The table lists the mean nearest-neighbour distance and density of 12 crystals that contain rubidium, calculated with PET-MAD-S 1.6 in UPET 0.3.1. The column for mean atomic mass follows from the formula of each crystal and does not depend on the calculations.

| crystal | structure | mean nearest-neighbour distance (Å) | density (g/cm³) | mean atomic mass (u) |
|---|---|---|---|---|
| Rb2PdCl4 | P4/mmm | 2.620 | 3.071 | 59.9 |
| RbBr | rock salt | 3.469 | 3.290 | 82.7 |
| Rb2CuSbCl6 | Fm-3m | 2.739 | 3.465 | 56.9 |
| Rb2InAgBrCl5 | I4mm | 2.788 | 3.720 | 65.1 |
| Rb3Bi | P6_3/mmc | 3.758 | 3.920 | 116.3 |
| Rb2SnAs2 | Ibam | 3.010 | 3.942 | 87.9 |
| RbYCdN2 | Pm | 2.361 | 4.247 | 63.0 |
| CsRbPb2I6 | P4/mmm | 3.422 | 4.551 | 139.4 |
| RbSrBi | Imm2 | 3.490 | 4.886 | 127.4 |
| Rb2PtF6 | Fm-3m | 2.187 | 5.085 | 53.3 |
| RbLaZr2O6 | Amm2 | 2.208 | 5.812 | 50.3 |
| RbTlO2 | R-3m | 2.463 | 7.934 | 80.5 |

The mean atomic mass and the mean nearest-neighbour distance tend to rise together: a higher mean atomic mass usually goes with a larger mean nearest-neighbour distance. RbYCdN2 and Rb2CuSbCl6 break the pattern. The mean atomic mass is 63.0 u for RbYCdN2 and 56.9 u for Rb2CuSbCl6, yet the mean nearest-neighbour distance of RbYCdN2, 2.361 Å, is smaller than the 2.739 Å of Rb2CuSbCl6.